For 6 crystals of space group Imm2 that contain oxygen, the table gives minimum direct gaps. The values come from LDA (VWN) calculations run in FLEUR. Geometries come from a prior relaxation with PBE. The column of mean atomic mass is taken from the formulas alone.

```
crystal    mean atomic mass (u)  minimum direct gap (eV)
LaLuAl2O6                    46                      4.3
LaYAl2O6                     38                      4.1
LaScAl2O6                    33                      3.6
ZrTiPb2O6                    65                      2.7
HfTiPb2O6                    74                      2.7
TiSnPb2O6                    68                      2.4
```

On the whole, mean atomic mass runs against minimum direct gap: where the minimum direct gap is larger, the mean atomic mass tends to be lower. The trend does not hold for LaLuAl2O6 and LaScAl2O6. Although the minimum direct gap of LaLuAl2O6 is larger (4.3 eV versus 3.6 eV), its mean atomic mass is higher (46 u versus 33 u). The mean minimum direct gap is 2.6 eV among the 3 crystals that contain lead and 4.0 eV among the others. Of all entries, LaLuAl2O6 has the largest minimum direct gap (4.3 eV) and TiSnPb2O6 the smallest (2.4 eV).